### The mean nearest-neighbour distance and work function of films with (110) faces that contain tantalum from calculation

Below are the mean nearest-neighbour distance and work function of 14 films with (110) faces that contain tantalum. They were calculated, not measured. The method was PBEsol, and the program was GPAW.

```
crystal,crystal structure,film,mean nearest-neighbour distance (Å),work function (eV)
Ta2NbC3(110),–,"9 Å, Nb at the surface",2.1545,3.91
Ta5Nb9Au6(110),–,"12 Å, Au at the surface",2.7618,4.73
TaWMo(110),I4mm,6.7 Å,2.6797,4.78
ZrTa2C3(110),–,"9 Å, Zr at the surface",2.1843,2.99
TaW(110),Cmme,6.6 Å,2.6427,4.08
TaP(110),I4_1md,4.7 Å,2.4807,4.67
TaNbP2(110),Pmm2,10.5 Å,2.4665,3.99
TaO2(110),I4_1/amd,5.7 Å,1.9115,3.79
TaVC2(110),P4/mmm,6.5 Å,2.0851,3.83
TaVRu2(110),P4/mmm,8.3 Å,2.5578,4.80
TaC(110),zinc blende,5.1 Å,2.0296,4.09
Ta3Co2Mo(110),Fmm2,8.5 Å,2.4812,4.44
Ta(110),–,"14 Å, Ta at the surface",2.7900,4.83
TaWSi4(110),–,"9 Å, Ta at the surface",2.5797,3.94
```

Ta(110) has the largest work function of the table, 4.83 eV. ZrTa2C3(110) has the smallest, 2.99 eV. Crystals with a larger mean nearest-neighbour distance mostly have a larger work function as well. ZrTa2C3(110) and TaC(110) go against this tendency. ZrTa2C3(110) has the larger mean nearest-neighbour distance, 2.1843 Å against 2.0296 Å. Yet its work function is smaller, 2.99 eV against 4.09 eV. TaW(110) and TaP(110) likewise contradict the tendency. Of the two, TaW(110) has the larger mean nearest-neighbour distance (2.6427 Å versus 2.4807 Å). The work function of TaW(110) (4.08 eV) is still smaller than that of TaP(110) (4.67 eV). The mean nearest-neighbour distance is almost equal for Ta2NbC3(110) and ZrTa2C3(110), at 2.1545 Å and 2.1843 Å. The work function is not. It is 3.91 eV for Ta2NbC3(110) and 2.99 eV for ZrTa2C3(110). Taken together, the 4 crystals that contain carbon average 3.71 eV in work function. The remaining crystals average 4.41 eV.